## Static permittivity and volume per atom for a set of crystals that contain lanthanum

Below are the calculated static permittivity and volume per atom of 14 crystals that contain lanthanum. All values were obtained with PBEsol in Quantum ESPRESSO 7.5.

| crystal | structure | static relative permittivity | volume per atom (Å³) |
|---|---|---|---|
| La2O3 | P6/mmm | 19.43 | 22.29 |
| LaOF | P4/nmm | 14.52 | 15.59 |
| KLaBrN | R3m | 13.19 | 24.65 |
| LaCuSO | P4/nmm | 20.90 | 16.21 |
| K3La2YTe6 | C2/m | 13.25 | 36.43 |
| LaYO3 | P3m1 | 21.66 | 14.66 |
| LaCN2Cl | P2_1/m | 13.84 | 15.54 |
| LaSeF | P6_3/mmc | 18.74 | 20.49 |
| LaMg2Te3F | P-6m2 | 19.81 | 24.77 |
| LaIO | P4/nmm | 12.27 | 26.01 |
| La2MgS4 | spinel | 15.06 | 27.41 |
| K3LaY2Te6 | C2/m | 13.29 | 35.30 |
| LaAlO3 | Imma | 25.95 | 10.83 |
| KLaTiO4 | P4/nmm | 25.31 | 13.95 |

Crystals with a higher static permittivity tend to have a smaller volume per atom. The tendency does not hold for LaMg2Te3F and LaCN2Cl. Although LaMg2Te3F has the higher static permittivity, 19.81 compared with 13.84, its volume per atom of 24.77 Å³ is larger than the 15.54 Å³ of LaCN2Cl.